Crystals that contain hafnium compared by minimum direct gap, mean nearest-neighbour distance and maximum zone-centre phonon frequency without LO shift

The table lists the minimum direct gap, mean nearest-neighbour distance and maximum zone-centre phonon frequency without LO shift of 12 crystals that contain hafnium, calculated with PBE in the unnamed code. The calculations say nothing about whether all of these crystals can be prepared. A number of them are purely hypothetical so far.

<table>
<tr><th>crystal</th><th>structure</th><th>minimum direct gap (eV)</th><th>mean nearest-neighbour distance (Å)</th><th>max. phonon at Γ, no LO shift (cm⁻¹)</th></tr>
<tr><td>HfTiNi2Sn2</td><td>Pmn2_1</td><td>0.418</td><td>2.577</td><td>257</td></tr>
<tr><td>Zr4HfO10</td><td>I4/m</td><td>3.627</td><td>2.210</td><td>639</td></tr>
<tr><td>HfTi2Pb3O9</td><td>P4/mmm</td><td>1.671</td><td>2.149</td><td>711</td></tr>
<tr><td>BaSrHfPbO6</td><td>Pmm2</td><td>1.599</td><td>2.235</td><td>722</td></tr>
<tr><td>BaSrHfPbO6</td><td>F-43m</td><td>2.166</td><td>2.267</td><td>745</td></tr>
<tr><td>BaSrHf2O6</td><td>Cmmm</td><td>3.778</td><td>2.231</td><td>763</td></tr>
<tr><td>LiHf2BiO6</td><td>P4/mmm</td><td>2.473</td><td>2.212</td><td>773</td></tr>
<tr><td>Zr3Hf3N8</td><td>Imm2</td><td>0.903</td><td>2.129</td><td>774</td></tr>
<tr><td>ZrHfGe2O6</td><td>P4/mmm</td><td>1.420</td><td>2.227</td><td>780</td></tr>
<tr><td>Hf3Ti3N8</td><td>Imm2</td><td>0.978</td><td>2.001</td><td>811</td></tr>
<tr><td>HfSi2SnO8</td><td>Cmmm</td><td>2.565</td><td>1.857</td><td>824</td></tr>
<tr><td>Mg2ZrHfO6</td><td>P4/mmm</td><td>1.048</td><td>2.213</td><td>835</td></tr>
</table>

At 3.778 eV, the minimum direct gap of BaSrHf2O6 is the largest in the table. At 0.418 eV, that of HfTiNi2Sn2 is the smallest. The table shows no clear relation between maximum zone-centre phonon frequency without LO shift and minimum direct gap. For BaSrHf2O6 the maximum zone-centre phonon frequency without LO shift is 763 cm⁻¹, for Zr3Hf3N8 it is 774 cm⁻¹, almost the same. The minimum direct gap, by contrast, is 3.778 eV for BaSrHf2O6 and 0.903 eV for Zr3Hf3N8. Averaged over the 9 crystals that contain oxygen, the minimum direct gap is 2.261 eV. For the remaining crystals it is 0.766 eV.